**Computed shear modulus and Debye temperature across crystals that contain nitrogen**

The following values of shear modulus and Debye temperature were calculated for 12 crystals that contain nitrogen with PET-MAD-S 1.6+D3(BJ), using UPET 0.3.1.

| crystal | structure | shear modulus (GPa) | elastic Debye temperature (K) |
|---|---|---|---|
| Ba6BiAsN2 | Fm-3m | 28 | 226.6 |
| GeSn2N4 | P2_1/m | 41 | 360.9 |
| ScInN2 | Pna2_1 | 46 | 402.5 |
| Sc2AlIn3N6 | Cm | 58 | 453.9 |
| YGa2N3 | P-3m1 | 102 | 576.9 |
| ScN | P6_3/mmc | 67 | 599.9 |
| Y2ScInN4 | I-4m2 | 117 | 606.5 |
| Sc5In3N8 | Cmm2 | 130 | 674.1 |
| Sc4AlIn3N8 | Cm | 138 | 700.0 |
| Sc3AlIn2N6 | Cm | 137 | 709.4 |
| Sc4AlGa2InN8 | Cm | 132 | 727.8 |
| Sc5Al3N8 | Cmm2 | 177 | 974.6 |

Where the Debye temperature is higher, the shear modulus is usually higher as well. Sc4AlGa2InN8 and Sc4AlIn3N8 run against this tendency: Sc4AlGa2InN8 has the higher Debye temperature (727.8 K against 700.0 K), yet its shear modulus is lower (132 GPa against 138 GPa). The mean Debye temperature is 649.9 K among the 9 crystals that contain scandium and 388.1 K among the others.